For 10 point defects in crystals that contain gallium, the table gives the defect formation energy, outward shift of the neighbours and maximum shift of a host atom as obtained from PBEsol calculations carried out with the unnamed plane-wave code.

| crystal | crystal structure | defect | defect formation energy (eV) | mean outward shift of neighbours (Å) | max. shift of a host atom (Å) |
|---|---|---|---|---|---|
| GaInAsN | R3m | As-on-Ga antisite, cell of 28 atoms | 1.876 | 0.009 | 0.066 |
| GaInO3 | Cm | Ga vacancy (4-fold site), cell of 29 atoms | 8.783 | 0.387 | 0.720 |
| GaInSbP | R3m | Ga-on-In antisite (next to 1 P and 3 Sb), cell of 32 atoms | -0.415 | -0.127 | 0.173 |
| Ga4InCu3O8 | Pmm2 | Cu vacancy (site 2 of 3), cell of 31 atoms | 0.374 | 0.127 | 0.588 |
| AlGaIn3Sb5 | R3m | In vacancy (site 1 of 3), cell of 39 atoms | 1.774 | -0.473 | 0.577 |
| LaGa3Cu | I4mm | Ga-on-Cu antisite, cell of 25 atoms | 0.009 | 0.107 | 0.153 |
| Al5GaAs3P3 | P3m1 | P-on-Ga antisite, cell of 48 atoms | 2.336 | -0.021 | 0.103 |
| GaIn3P4 | Cm | In vacancy (site 2 of 3), cell of 31 atoms | 4.074 | -0.333 | 0.437 |
| Y2GaInN4 | R-3m | In-on-Ga antisite, cell of 32 atoms | 0.357 | 0.065 | 0.066 |
| Ga5In2P7 | Imm2 | Ga-on-P antisite (site 1 of 4), cell of 28 atoms | 2.084 | 0.061 | 0.142 |

Knowing the defect formation energy of a crystal in this table tells us little about its maximum shift of a host atom. The highest defect formation energy in the table belongs to the Ga vacancy in GaInO3 (8.783 eV), the lowest to the Ga-on-In antisite in GaInSbP (-0.415 eV).